Summary of formation energy and density of states near the Fermi level for crystals of three elements

The following table contains calculated values of the formation energy and density of states near the Fermi level for 12 crystals of three elements. The calculations were performed in VASP with PBEsol. The values of mean atomic mass were taken from the formulas and are not outputs of the calculations.

| crystal | mean atomic mass (u) | formation energy (eV/atom) | DOS within 0.2 eV of the Fermi level (states/eV per atom) |
|---|---|---|---|
| TaWGe (P4/nmm) | 145.8 | -0.0672 | 0.671 |
| Zr3Hf3O2 (C2) | 105.1 | -1.4753 | 0.652 |
| LiYCu4 (F-43m) | 58.3 | -0.1829 | 0.609 |
| Al2CoNi (Pmma) | 42.9 | -0.6427 | 0.556 |
| Al3NiPt4 (P3m1) | 115.0 | -0.5842 | 0.552 |
| TiAlCu6 (Pmm2) | 57.0 | -0.1255 | 0.470 |
| Sn6BiAs (R3m) | 124.5 | 0.0027 | 0.435 |
| Al3Ga3Ag2 (P-4m2) | 63.2 | 0.0332 | 0.357 |
| Al2RhOs (Heusler) | 86.8 | -0.7517 | 0.318 |
| NbWGe4 (C2/m) | 94.5 | -0.2137 | 0.289 |
| PdPt3Si4 (Pm) | 100.5 | -0.7173 | 0.232 |
| GaAuO2 (R-3m) | 74.7 | -1.2485 | 0.086 |

At 0.671 states/eV per atom, the density of states near the Fermi level of TaWGe is the highest in this set. That of GaAuO2, at 0.086 states/eV per atom, is the lowest. Comparing density of states near the Fermi level with formation energy across the table does not reveal a consistent trend.